Using PET-OMat-S as implemented in UPET, we computed the lattice parameter a, elastic constant C44 and elastic constant C13 of 13 crystals of space group P3m1 that contain carbon, and the table shows them side by side.

\begin{tabular}{lrrr}
\hline
crystal & a (Å) & C44 (GPa) & C13 (GPa) \\
\hline
TaCr2CN2 & 2.799 & 176 & 155.23 \\
Ti2MoCN2 & 3.036 & 133 & 194.01 \\
TaV2SiC2 & 3.036 & 171 & 156.79 \\
HfAl2W3C2 & 3.098 & 122 & 145.66 \\
Cr4MoAs4C & 3.107 & 145 & 140.92 \\
Hf3Al2W3C4 & 3.148 & 149 & 149.88 \\
HfTa3Al2C2 & 3.152 & 124 & 113.47 \\
Zr2NbCN2 & 3.249 & 165 & 170.98 \\
InSiCN & 3.279 & 91 & 66.76 \\
Si3Sn2C5 & 3.299 & 106 & 57.82 \\
Ti2TaSiC4 & 3.336 & 66 & 141.12 \\
Ge2PbC3 & 3.427 & 83 & 53.92 \\
Si5C & 3.600 & 59 & 57.44 \\
\hline
\end{tabular}

No other crystal in the table reaches the lattice parameter a of Si5C, 3.600 Å, and none falls below that of TaCr2CN2, 2.799 Å. A larger lattice parameter a generally goes with a lower elastic constant C44 here, although individual crystals may not follow it.

One pair that goes against it is Zr2NbCN2 and HfAl2W3C2. Although Zr2NbCN2 has the larger lattice parameter a, 3.249 Å compared with 3.098 Å, its elastic constant C44 of 165 GPa is higher than the 122 GPa of HfAl2W3C2. Among the 5 crystals that contain silicon, the mean lattice parameter a is 3.310 Å, compared with 3.127 Å among the others. The lattice parameter a of Zr2NbCN2 is 3.249 Å, almost that of InSiCN, 3.279 Å. Their elastic constants C44, 165 GPa and 91 GPa, are clearly apart.